**Volume per atom and density for a set of crystals that contain gallium**

Calculations with GFN1-xTB in tblite 0.8.0 have given us the volume per atom and density of 12 crystals that contain gallium, which are set out in the table below. We list the mean atomic mass only for reference, since it follows from the chemical formula and not from the calculations.

```json
[
  {"crystal": "Al2GaBAs4 (Cm)", "volume per atom (Å³)": 19.92, "mean atomic mass (u)": 54.27, "density (g/cm³)": 4.525},
  {"crystal": "Ga3In4AsP6 (R3m)", "volume per atom (Å³)": 24.52, "mean atomic mass (u)": 66.37, "density (g/cm³)": 4.495},
  {"crystal": "GaAlAs2 (Cc)", "volume per atom (Å³)": 22.80, "mean atomic mass (u)": 61.64, "density (g/cm³)": 4.490},
  {"crystal": "Ga2In5As7 (R3m)", "volume per atom (Å³)": 26.42, "mean atomic mass (u)": 88.43, "density (g/cm³)": 5.559},
  {"crystal": "AlGa3SbAsP2 (Aem2)", "volume per atom (Å³)": 23.72, "mean atomic mass (u)": 61.85, "density (g/cm³)": 4.330},
  {"crystal": "Ga3In4P7 (R3m)", "volume per atom (Å³)": 24.43, "mean atomic mass (u)": 63.23, "density (g/cm³)": 4.298},
  {"crystal": "Al4GaInAs2P4 (C2)", "volume per atom (Å³)": 22.45, "mean atomic mass (u)": 47.18, "density (g/cm³)": 3.490},
  {"crystal": "AlGa2InP4 (Pm)", "volume per atom (Å³)": 22.90, "mean atomic mass (u)": 50.64, "density (g/cm³)": 3.672},
  {"crystal": "Al2Ga2As3N (C2)", "volume per atom (Å³)": 19.54, "mean atomic mass (u)": 54.02, "density (g/cm³)": 4.591},
  {"crystal": "Al2Ga3As2P3 (Imm2)", "volume per atom (Å³)": 22.30, "mean atomic mass (u)": 50.59, "density (g/cm³)": 3.767},
  {"crystal": "Al2GaP3 (Cmc2_1)", "volume per atom (Å³)": 21.75, "mean atomic mass (u)": 36.10, "density (g/cm³)": 2.756},
  {"crystal": "GaAl3As4 (Cc)", "volume per atom (Å³)": 22.24, "mean atomic mass (u)": 56.29, "density (g/cm³)": 4.203}
]
```

As the volume per atom becomes larger, the mean atomic mass generally becomes higher as well, though a few crystals may depart from this pattern. Against this trend, Al4GaInAs2P4 combines a larger volume per atom than Al2GaBAs4 (22.45 Å³ versus 19.92 Å³) with a mean atomic mass that is lower (47.18 u versus 54.27 u). The 9 crystals that contain aluminium have a mean volume per atom of 21.96 Å³, against 25.12 Å³ for the remaining ones.

Whether each of these crystals can be prepared is not something the calculations can answer, and a number of them exist only on paper.